This table holds the lattice parameter a and formation energy of 9 crystals of space group P-4m2 that contain carbon, calculated with LDA in GPAW 26.7.0.

\begin{tabular}{lrr}
\hline
crystal & a (Å) & formation energy (eV/atom) \\
\hline
HfSiC2 & 3.26 & 0.04 \\
GeSiC2 & 3.14 & 0.07 \\
NbSiC2 & 3.17 & 0.25 \\
WSiC2 & 3.11 & 0.45 \\
SiGe2C & 3.54 & 0.52 \\
ScZnGaC2 & 3.66 & 0.54 \\
SiSn2C & 3.84 & 0.67 \\
SiPbC2 & 3.34 & 0.73 \\
SiPb2C & 3.99 & 1.09 \\
\hline
\end{tabular}

As a rule in this table, a larger lattice parameter a goes together with a higher formation energy. One pair that does not fit is HfSiC2 (lattice parameter a 3.26 Å, formation energy 0.04 eV/atom) and WSiC2 (lattice parameter a 3.11 Å, formation energy 0.45 eV/atom). The lattice parameter a of HfSiC2 is larger, and still its formation energy is lower.